# Band gap and volume per atom of crystals of space group Pmm2, calculated values

The table lists the band gap and volume per atom of 11 crystals of space group Pmm2, calculated with r2SCAN in the unnamed code. No calculation enters the mean atomic mass, which is fixed by the chemical formula.

```json
[
  {"crystal": "Si3Ge", "band gap (eV)": 0.4, "volume per atom (Å³)": 20.7, "mean atomic mass (u)": 39.22},
  {"crystal": "GaAl3N4", "band gap (eV)": 3.8, "volume per atom (Å³)": 10.7, "mean atomic mass (u)": 25.84},
  {"crystal": "TiAl3", "band gap (eV)": 0.0, "volume per atom (Å³)": 16.0, "mean atomic mass (u)": 32.20},
  {"crystal": "GaB3As4", "band gap (eV)": 0.7, "volume per atom (Å³)": 15.7, "mean atomic mass (u)": 50.23},
  {"crystal": "GaAl3As4", "band gap (eV)": 1.8, "volume per atom (Å³)": 22.9, "mean atomic mass (u)": 56.29},
  {"crystal": "GaIn3P4", "band gap (eV)": 1.2, "volume per atom (Å³)": 24.3, "mean atomic mass (u)": 67.26},
  {"crystal": "HfSi3O8", "band gap (eV)": 4.7, "volume per atom (Å³)": 9.7, "mean atomic mass (u)": 32.56},
  {"crystal": "BaZrO3", "band gap (eV)": 3.7, "volume per atom (Å³)": 14.9, "mean atomic mass (u)": 55.31},
  {"crystal": "Ti3SiO8", "band gap (eV)": 3.3, "volume per atom (Å³)": 10.8, "mean atomic mass (u)": 24.97},
  {"crystal": "GeSn3O8", "band gap (eV)": 1.5, "volume per atom (Å³)": 11.3, "mean atomic mass (u)": 46.40},
  {"crystal": "HfTi3O8", "band gap (eV)": 3.3, "volume per atom (Å³)": 11.1, "mean atomic mass (u)": 37.51}
]
```

Where the volume per atom is larger, the band gap is usually smaller. GaAl3As4 departs from this trend. Its volume per atom is larger than that of GaB3As4 (22.9 Å³ against 15.7 Å³), yet its band gap is larger (1.8 eV against 0.7 eV). GaIn3P4 and TiAl3 likewise do not follow the tendency. The volume per atom is larger for GaIn3P4 (24.3 Å³) than for TiAl3 (16.0 Å³), whereas the band gap is larger for GaIn3P4 (1.2 eV) than for TiAl3 (0.0 eV).